Films with (110) faces that contain germanium: surface energy and work function

Here you find calculated surface energy and work function for 16 films with (110) faces that contain germanium. The method is PBEsol, and the program is GPAW 26.7.0.

| crystal | crystal structure | film | surface energy (J/m²) | work function (eV) |
|---|---|---|---|---|
| Ru2SiGe(110) | P4/mmm | 6.3 Å | 1.8 | 4.87 |
| GeSnSb2(110) | I-42d | 11.5 Å | 0.4 | 4.17 |
| NiPdSiGe(110) | Pmm2 | 7.0 Å | 1.0 | 4.79 |
| GeBiTe2(110) | P2/m | 6.2 Å | 0.2 | 4.32 |
| Co2NiGe(110) | Heusler | 5.9 Å | 2.0 | 4.92 |
| RuGe(110) | CsCl type | 17.0 Å | 1.5 | 4.87 |
| TiVGe4(110) | F222 | 4.2 Å | 1.2 | 4.53 |
| ZnCo2Ge(110) | Heusler | 6.0 Å | 1.7 | 4.93 |
| CoPtSiGe(110) | P4mm | 7.0 Å | 1.0 | 4.96 |
| NiRuGe2(110) | P4/mmm | 4.3 Å | 1.1 | 4.87 |
| MnRh2Ge(110) | Heusler | 6.4 Å | 1.6 | 4.70 |
| CaBe2Ge2(110) | P4/nmm | 8.0 Å | 1.0 | 3.94 |
| TiSiGe(110) | F222 | 4.2 Å | 1.9 | 3.83 |
| BeCoNiGe(110) | F-43m | 7.7 Å | 1.6 | 4.97 |
| TiWSi2Ge2(110) | F222 | 6.2 Å | 2.2 | 4.44 |
| WSiGe(110) | P4/mmm | 9.2 Å | 2.2 | 4.50 |

Knowing the surface energy of a crystal in this table does not help you guess its work function.